# Band gaps across crystals that contain oxygen

Table entries give the band gaps for 11 crystals that contain oxygen. These values come from LDA calculations carried out in FLEUR MaX-R8.1. Each crystal structure had first been relaxed using PBEsol. Mean atomic masses are taken from the formula of each crystal.

| crystal | band gap (eV) | mean atomic mass (u) |
|---|---|---|
| Ce2SnO6 (P-3m1) | 1.5 | 55.0 |
| SrCaNb2O6 (P4/mmm) | 0.0 | 41.0 |
| Y2O3 (R-3c) | 4.3 | 45.2 |
| Zr2PbO3 (P-6m2) | 0.0 | 72.9 |
| NiO (rock salt) | 0.0 | 37.3 |
| Zr2HfTiO8 (C222) | 3.0 | 44.7 |
| VO2 (rutile) | 0.0 | 27.6 |
| LuYAl2O6 (P4/mmm) | 2.8 | 41.4 |
| Ti2SnPbO6 (P4/mmm) | 1.2 | 51.8 |
| Al3GaO6 (R3) | 4.8 | 24.7 |
| BaTiO3 (P4mm) | 1.8 | 46.6 |

With mean atomic masses of 41.0 u and 41.4 u, SrCaNb2O6 and LuYAl2O6 are close in mean atomic mass. In band gap they are far apart, at 0.0 eV and 2.8 eV. In this table, the mean atomic mass and the band gap show no clear relation.